Below are work function and density of states near the Fermi level for 9 films with (10-11) faces, as obtained from calculations with PBEsol in CP2K.

| crystal | crystal structure | film | work function (eV) | DOS within 0.2 eV of the Fermi level (states/eV per atom) |
|---|---|---|---|---|
| Zr2Hf5B14(10-11) | – | 15 Å, Zr at the surface | 4.3 | 0.183 |
| Mg3Al2B10(10-11) | – | 11 Å, Al at the surface | 4.4 | 0.243 |
| Mg3Sc2B10(10-11) | – | 11 Å, Sc at the surface | 3.7 | 0.244 |
| MgB2(10-11) | – | 11 Å, Mg at the surface | 3.6 | 0.266 |
| GeSb2Te2Se2(10-11) | R-3m | 7.1 Å | 4.7 | 0.388 |
| Cd2Ag4Pd21(10-11) | – | 11 Å, Cd at the surface | 4.7 | 1.349 |
| Li2Ag4Pd21(10-11) | – | 11 Å, Li at the surface | 4.4 | 1.381 |
| Ag2Pd7(10-11) | – | 11 Å, Ag at the surface | 4.9 | 1.505 |
| PdRh(10-11) | R-3m | 7.0 Å | 5.1 | 1.776 |

Of all entries, PdRh(10-11) shows the highest density of states near the Fermi level (1.776 states/eV per atom) and Zr2Hf5B14(10-11) the lowest (0.183 states/eV per atom). Where the density of states near the Fermi level is higher, the work function is usually larger too. Compared with Zr2Hf5B14(10-11), MgB2(10-11) has a higher density of states near the Fermi level (0.266 states/eV per atom against 0.183 states/eV per atom) but a smaller work function (3.6 eV against 4.3 eV), contrary to the tendency. Separating the 4 crystals that contain palladium from the others gives mean densities of states near the Fermi level of 1.503 states/eV per atom and 0.265 states/eV per atom, respectively.